Ionisation energy and minimum direct gap of films that contain selenium

The table lists the ionisation energy and minimum direct gap of 12 films that contain selenium, calculated with PBEsol in GPAW 26.7.0. These calculations use structures previously relaxed with PBE.

```
crystal,crystal structure,film,ionisation energy (eV),minimum direct gap (eV)
Mg2SeS(11-20),P3m1,10.4 Å,6.311,2.94
MgZn2SeS2(11-20),P3m1,7.9 Å,6.111,2.37
Cd3SeS2(11-20),P3m1,4.3 Å,5.966,2.19
Zn4TeSe2S(11-20),P3m1,6.1 Å,5.774,2.12
ZnSe(10-10),wurtzite,10.5 Å,5.765,1.62
ZnCdHgSe3(11-20),P3m1,6.4 Å,5.607,1.25
Zn3TeSeS(11-20),P3m1,8.2 Å,5.592,1.79
NaAgSe(110),–,"10 Å, Ag at the surface",5.563,0.52
TlBiSe2(11-20),R-3m,4.3 Å,4.974,1.67
GeSn2Te2Se(11-20),P3m1,6.5 Å,4.698,0.92
RbLuSe2(11-20),R-3m,8.3 Å,4.473,2.09
SrAgSeF(100),P4/nmm,10.5 Å,3.838,0.62
```

Minimum direct gap and ionisation energy tend to rise together, with a larger minimum direct gap mostly paired with a higher ionisation energy. One exception is RbLuSe2(11-20). Its minimum direct gap is larger than that of ZnCdHgSe3(11-20), 2.09 eV against 1.25 eV, but its ionisation energy is lower, 4.473 eV against 5.607 eV.